Crystals of three elements: volume per atom, density and minimum direct gap

For 10 crystals of three elements, we collect here the volume per atom, density and minimum direct gap as obtained from r2SCAN+rVV10 calculations carried out in VASP 6.6.1. The mean atomic mass listed in the table follows from the formula alone and was not computed.

```
crystal      structure  volume per atom (Å³)  density (g/cm³)  mean atomic mass (u)  minimum direct gap (eV)
PbIBr              R3m                 38.70             5.92                138.00                      2.8
ZnSnTe2          P-6m2                 37.36             4.88                109.82                      1.1
SiPb5O8            P-1                 15.40             9.18                 85.15                      2.7
Al5GaSb6         P-4m2                 29.21             4.43                 77.93                      1.2
BaMg2As2         P-3m1                 26.71             4.17                 67.16                      2.0
Al2SbAs            R3m                 25.94             4.01                 62.66                      0.9
GeSnO4           P-3m1                 12.01             5.89                 42.56                      2.7
Mg2SeS          P4/mmm                 18.82             3.52                 39.91                      2.9
LiZnN     half-Heusler                  9.56             5.00                 28.78                      1.1
LiCuO2            C2/m                  9.13             4.66                 25.62                      1.0
```

At one end of the range stands PbIBr, with a volume per atom of 38.70 Å³, and at the other LiCuO2, with 9.13 Å³. In most cases, a crystal with a higher mean atomic mass than another also has a larger volume per atom. Not every pair follows this pattern. Although SiPb5O8 has a higher mean atomic mass than BaMg2As2, 85.15 u versus 67.16 u, its volume per atom of 15.40 Å³ is smaller than that of BaMg2As2, which is 26.71 Å³. If we separate the 3 crystals that contain oxygen from the rest, their mean volume per atom is 12.18 Å³, against 26.61 Å³ for the others.